Calculations with PBE in GPAW supply the ionisation energy and mean nearest-neighbour distance of 17 films with (001) faces, which the following table sets side by side.

\begin{tabular}{lrrrr}
\hline
crystal & crystal structure & film & ionisation energy (eV) & mean nearest-neighbour distance (Å) \\
\hline
SiO2(001) & P4\_12\_12 & 8.8 Å & 8.10 & 1.6066 \\
ZnWO4(001) & P2/c & 10.0 Å & 7.74 & 1.8295 \\
HfGeO4(001) & I4\_1/a & 10.6 Å & 7.55 & 1.8579 \\
TiO2(001) & – & 7 Å, O at the surface & 6.35 & 1.9397 \\
TaNO(001) & P2\_1/c & 7.7 Å & 6.84 & 1.9574 \\
AlN(001) & rock salt & 6.1 Å & 4.89 & 2.0242 \\
HfO2(001) & I4\_1/amd & 13.2 Å & 5.90 & 2.0786 \\
MgO(001) & rock salt & 8.5 Å & 5.24 & 2.1174 \\
SrSnO3(001) & Pnma & 11.6 Å & 5.90 & 2.1392 \\
ZnO(001) & rock salt & 10.8 Å & 5.18 & 2.1497 \\
ScN(001) & rock salt & 6.8 Å & 3.50 & 2.1989 \\
NaF(001) & rock salt & 11.7 Å & 6.81 & 2.3427 \\
LiCl(001) & rock salt & 12.9 Å & 7.09 & 2.5241 \\
GaSb(001) & Pa-3 & 3.8 Å & 5.17 & 2.6454 \\
GeTe(001) & Pnma & 4.3 Å & 4.58 & 2.7890 \\
SrCaGe(001) & Pnma & 13.8 Å & 2.54 & 3.0885 \\
SrCaTe2(001) & – & 13 Å, Ca at the surface & 4.93 & 3.2206 \\
\hline
\end{tabular}

Between SrCaGe(001), at 2.54 eV, and SiO2(001), at 8.10 eV, lie the ionisation energies of all the other crystals. Where the mean nearest-neighbour distance is larger, the ionisation energy tends to be lower. With a mean nearest-neighbour distance of 2.5241 Å, LiCl(001) outranks AlN(001) at 2.0242 Å. Its ionisation energy, however, comes out higher: 7.09 eV for LiCl(001) against 4.89 eV for AlN(001). The mean ionisation energy reaches 4.46 eV in the 3 crystals that contain strontium and 6.07 eV in the remaining crystals.